# Point defects in crystals that contain tantalum compared by defect formation energy and maximum shift of a host atom

Collected below are 12 point defects in crystals that contain tantalum and their defect formation energy and maximum shift of a host atom, each value the result of a PET-MAD-S 1.6 calculation in UPET 0.3.1.

| crystal | crystal structure | defect | defect formation energy (eV) | max. shift of a host atom (Å) |
|---|---|---|---|---|
| ZrTa4C5 | R-3m | C vacancy (site 2 of 3), cell of 39 atoms | 1.25 | 0.1 |
| TaW2Si6 | Fmmm | Si-on-W antisite, cell of 27 atoms | 3.85 | 0.2 |
| TiTaWN3 | P-6 | W vacancy, cell of 35 atoms | 2.05 | 0.1 |
| Ta2As3P | Cm | Ta vacancy (next to 5 As, 3 P and 1 Ta), cell of 35 atoms | 3.89 | 0.2 |
| TaAl4Ir5 | P4/mmm | Al-on-Ir antisite (8-fold site), cell of 40 atoms | 2.20 | 0.1 |
| ZrTa3Si2 | Pmc2_1 | Zr-on-Ta antisite (next to 4 Si, 7 Ta and 4 Zr), cell of 24 atoms | -0.24 | 0.1 |
| TaW | CsCl type | Ta-on-W antisite, cell of 32 atoms | 0.33 | 0.0 |
| Ta2Mo2CN3 | P3m1 | N vacancy (site 1 of 3), cell of 31 atoms | 1.67 | 0.1 |
| Ta4As3P | C2 | Ta vacancy (site 1 of 3), cell of 31 atoms | 2.04 | 0.1 |
| TaW2N3 | P-6m2 | H interstitial, cell of 25 atoms | 1.25 | 0.1 |
| TaNb2N3 | P-6m2 | N interstitial, cell of 25 atoms | 4.58 | 0.7 |
| Ta2Nb3N5 | P-6m2 | Ta vacancy, cell of 39 atoms | 3.00 | 0.1 |

Looking at defect formation energy alone, the N interstitial in TaNb2N3 leads with 4.58 eV, and the Zr-on-Ta antisite in ZrTa3Si2 trails with -0.24 eV. Where the maximum shift of a host atom is larger, the defect formation energy is mostly higher too. The Zr-on-Ta antisite in ZrTa3Si2 and the Ta-on-W antisite in TaW go against this tendency. The Zr-on-Ta antisite in ZrTa3Si2 has the larger maximum shift of a host atom (0.1 Å against 0.0 Å), yet its defect formation energy is lower than that of the Ta-on-W antisite in TaW: -0.24 eV compared with 0.33 eV.

In these figures, the defects carry no charge, and atoms are exchanged with the pure elements.